For 14 crystals of space group F222, density and mean nearest-neighbour distance were computed with PBEsol, using Quantum ESPRESSO 7.5, and are collected below. Mean atomic mass comes from the chemical formula, not from the calculations. Caveat: calculations of this kind say nothing about whether each of these crystals can be made. Some exist only on paper.

```
crystal	density (g/cm³)	mean atomic mass (u)	mean nearest-neighbour distance (Å)
CuAuHg2Si2	11.332	119.64	2.6774
Cd2CuAuSi2	8.774	90.25	2.6523
Mn4ZnCdO8	5.560	37.54	1.9233
TiWSi2Ge2	8.369	72.19	2.5494
TiNbSi4	4.971	42.19	2.5324
TiTaSi4	6.725	56.86	2.5301
HfTiSi4	6.310	56.45	2.5756
GeSn	7.018	95.67	2.7759
HfCoNiSi2	8.941	70.46	2.3439
Mg2CuAuSi2	6.221	60.88	2.6238
ScVAl2Sb2	5.856	65.56	2.7640
TaVSi4	7.064	57.37	2.5035
TiVSi4	4.467	35.19	2.4834
ScSnSbTe4	6.032	113.69	2.9421
```

Set side by side, mean atomic mass and mean nearest-neighbour distance mostly move in the same direction, a higher mean atomic mass going with a larger mean nearest-neighbour distance. An exception is HfCoNiSi2 against HfTiSi4. Its mean atomic mass is higher (70.46 u against 56.45 u), yet its mean nearest-neighbour distance is smaller (2.3439 Å against 2.5756 Å). Of all entries, ScSnSbTe4 comes out with the largest mean nearest-neighbour distance (2.9421 Å) and Mn4ZnCdO8 with the smallest mean nearest-neighbour distance (1.9233 Å). Down one group of the periodic table: TiVSi4 2.4834 Å, TiNbSi4 2.5324 Å, TiTaSi4 2.5301 Å. The mean nearest-neighbour distance neither rises nor falls all the way.